**A table of band gaps for crystals that contain selenium**

For 13 crystals that contain selenium, the band gaps were calculated with PBEsol+D3. The calculations were done in GPAW. The table shows the results. These calculations start from structures that had already been relaxed with HSE06+D3. The calculations did not produce the mean atomic mass. It was worked out from the formula.

```
crystal     structure  mean atomic mass (u)  band gap (eV)
Se2C             Cmce                  56.7          2.543
Se2C             Pbcn                  56.7          2.422
Se2C           rutile                  56.7          2.559
Se2C             Pnma                  56.7          2.517
Se2C         P4_2/mnm                  56.7          2.571
Se2C             Pa-3                  56.7          2.810
Ga8Se5S3         P3m1                  65.6          1.012
GaSe              R3m                  74.3          0.920
As2Se3           C2/m                  77.4          0.490
AlIn2Se3           P1                  82.3          0.910
Sb3As5Se12         Pm                  84.4          0.407
Sb2Se3           Pnma                  96.1          0.845
HgSe             Pnma                 139.8          1.086
```

Se2C (Pa-3) has a band gap of 2.810 eV. This is the largest band gap in the table. Sb3As5Se12 has the smallest band gap, at 0.407 eV. When the band gap is larger, the mean atomic mass is usually lower. The trend does not hold for HgSe and As2Se3. HgSe has a band gap of 1.086 eV, while As2Se3 has 0.490 eV. However, HgSe has a mean atomic mass of 139.8 u, which is higher than the 77.4 u of As2Se3. The mean band gap differs between two groups. It is 2.570 eV for the 6 crystals that contain carbon. It is 0.810 eV for the others. The band gaps here come from PBEsol+D3. Such band gaps are usually smaller than the measured ones.